### Volume per atom and band gap of crystals that contain bromine

This table reports the volume per atom and band gap of 8 crystals that contain bromine, calculated with PBEsol using Quantum ESPRESSO 7.5.

```
crystal,volume per atom (Å³),band gap (eV)
Fe2AsBr (P-6m2),16.6,0.000
Au4BrN (I-4m2),18.4,0.000
AlSbP2Br2 (P2/m),23.3,0.000
Cu2IBr (P3m1),24.0,0.564
SrCaAsBr (P4/mmm),28.4,0.000
AgBr (wurtzite),29.0,0.912
HgPbAsBr (R3m),35.3,0.940
CsCdI2Br (Pmmm),37.7,1.309
```

In most cases, a larger band gap goes together with a larger volume per atom. One deviation concerns Cu2IBr and SrCaAsBr, where the band gap is larger for Cu2IBr (0.564 eV, compared with 0.000 eV for SrCaAsBr) but the volume per atom of Cu2IBr (24.0 Å³) is smaller than that of SrCaAsBr (28.4 Å³).

In general, PBEsol yields band gaps smaller than the measured ones.